Computed distance to the site's neighbours and maximum gap near the Fermi level across point defects in crystals that contain sulfur

The table lists the distance to the site's neighbours and maximum gap near the Fermi level of 21 point defects in crystals that contain sulfur, calculated with PBEsol in Quantum ESPRESSO 7.5.

```
crystal     crystal structure                                                             defect  mean distance to neighbours (Å)  max. gap near the Fermi level (eV)
ZnS                       R3m                                                             20% Ga                            2.356                                 1.1
MoS2                        –                                   W-doped, sheet, cell of 36 atoms                            2.392                                 1.8
Cd3HgS4                 P-43m                                         Cu-doped, cell of 32 atoms                            2.274                                 0.4
Zn5CdS6                  P3m1                                          P-doped, cell of 36 atoms                            2.341                                 1.6
Cs2Hg3S4                 Ibam                                                             25% Ba                            3.235                                 1.4
NbCu3S4                 P-43m                                                            6.25% P                            2.320                                 1.5
Hf4S7O                     P1                                                           14.3% Cl                            2.638                                 1.1
CdZnS2                   P3m1                                         Br-doped, cell of 36 atoms                            2.731                                 1.2
Cd2SeS                  P-4m2  Cl-doped, +3% biaxial strain in the (001) plane, cell of 32 atoms                            2.805                                 0.6
Zn5SeS4                   R3m                                                              25% P                            2.350                                 0.9
CdS                  wurtzite                                         Li-doped, cell of 36 atoms                            2.411                                 1.2
Cd3HgSe2S2               Pmm2                                          P-doped, cell of 32 atoms                            2.468                                 0.2
CsCSN                    Pnma                                                              25% B                            1.317                                 3.7
Al2CdS4                spinel                                                           6.25% Mg                            2.558                                 2.4
Zn3HgSe2S2               Pmm2                                          P-doped, cell of 32 atoms                            2.301                                 0.6
WS2                         –                                                     8.33% V, sheet                            2.349                                 1.7
Cd3Se2S                  P3m1                                         Li-doped, cell of 36 atoms                            2.499                                 0.6
AlInS3                    R32                                         Hg-doped, cell of 30 atoms                            2.862                                 1.1
Be3CdSe3S                 R3m                                         Sb-doped, cell of 32 atoms                            2.409                                 1.6
CuCSN                  P6_3mc                                         Zn-doped, cell of 32 atoms                            1.974                                 1.1
ZrSO                    P2_13                                         Cl-doped, cell of 24 atoms                            2.908                                 2.4
```

Of all entries, Cs2Hg3S4 with 25% Ba has the largest distance to the site's neighbours, 3.235 Å, and CsCSN with 25% B the smallest, 1.317 Å. The distance to the site's neighbours does not follow the maximum gap near the Fermi level in any clear way here.